## Calculated band gap and ionisation energy for films that contain aluminium

Calculated with r2SCAN+rVV10 in VASP 6.6.1: band gap and ionisation energy of 13 films that contain aluminium. The crystal structures were relaxed beforehand with PBEsol.

| crystal | crystal structure | film | band gap (eV) | ionisation energy (eV) |
|---|---|---|---|---|
| Al2Ge2O7(001) | C2/c | 4.6 Å | 3.928 | 6.96 |
| Al3Ga2AsP4(11-20) | R3m | 3.9 Å | 2.284 | 6.00 |
| AlN(10-10) | wurtzite | 13.5 Å | 3.175 | 5.90 |
| Al5As3P2(100) | I-4m2 | 5.9 Å | 0.503 | 5.66 |
| AlGaInP3(010) | Imm2 | 7.9 Å | 1.448 | 5.63 |
| Li2AlGaO4(010) | C2/m | 4.3 Å | 2.501 | 5.60 |
| AlGaInAs3(11-20) | P3m1 | 8.2 Å | 1.351 | 5.35 |
| AlIn2Sb2As(11-20) | P3m1 | 4.4 Å | 1.621 | 5.24 |
| AlBN2(11-20) | P3m1 | 7.1 Å | 2.855 | 5.17 |
| Al3Sb2P(110) | – | 13 Å, P at the surface | 0.837 | 5.14 |
| AlSb(110) | zinc blende | 17.4 Å | 0.833 | 5.08 |
| Al3InBi3As(010) | Cm | 11.1 Å | 0.525 | 4.64 |
| Al3In2N5(001) | – | 10 Å, In at the surface | 0.426 | 1.99 |

Al2Ge2O7(001) has the highest ionisation energy in the table, 6.96 eV. Al3In2N5(001) has the lowest, 1.99 eV. Mostly, the ionisation energy is higher in crystals whose band gap is larger. The tendency does not always hold. For AlBN2(11-20), the band gap is larger than for Al5As3P2(100) (2.855 eV against 0.503 eV), and still its ionisation energy is lower (5.17 eV against 5.66 eV). Of the crystals listed, 3 contain nitrogen. For them the ionisation energy averages 4.35 eV. The remaining crystals average 5.53 eV.